The table below lists the Young's modulus, density, elastic constant C11 and lattice parameter a of 11 crystals of space group P31m, as I calculated them with MACE-MPA-0 in MACE 0.3.16. Calculations of this kind do not show whether all of these crystals can be made, and some of them exist only on paper.

\begin{tabular}{lrrrr}
\hline
crystal & Young's modulus (GPa) & density (g/cm³) & C11 (GPa) & a (Å) \\
\hline
Al6As3P2N & 89 & 3.25 & 125.7 & 6.559 \\
Al3Ga2InP6 & 108 & 3.31 & 143.6 & 6.846 \\
Al5GaN6 & 270 & 3.68 & 348.9 & 5.442 \\
Al3Ga2InAs6 & 79 & 4.43 & 113.4 & 7.105 \\
Sc2AlGa3N6 & 175 & 4.59 & 244.8 & 5.700 \\
HfV2Si3C6 & 210 & 5.21 & 321.2 & 5.568 \\
In6As3P2N & 62 & 5.32 & 95.4 & 7.232 \\
Zn6Te5Se & 56 & 5.34 & 77.5 & 7.502 \\
ZrAlN & 138 & 5.48 & 254.9 & 5.357 \\
YSc3Ga3In2As9 & 69 & 5.77 & 105.0 & 6.757 \\
GeSn6C5 & 114 & 6.46 & 173.5 & 6.425 \\
\hline
\end{tabular}

- I find that a higher elastic constant C11 usually goes with a higher Young's modulus here.
- One deviation concerns ZrAlN and Sc2AlGa3N6: with 254.9 GPa against 244.8 GPa, ZrAlN has the higher elastic constant C11, yet its Young's modulus, 138 GPa, is lower than the 175 GPa of Sc2AlGa3N6.
- Of the crystals listed, Al5GaN6 has the highest elastic constant C11 (348.9 GPa) and Zn6Te5Se the lowest elastic constant C11 (77.5 GPa).
- Separating out the 4 crystals that contain arsenic gives a mean elastic constant C11 of 109.9 GPa for them and 223.5 GPa for the rest.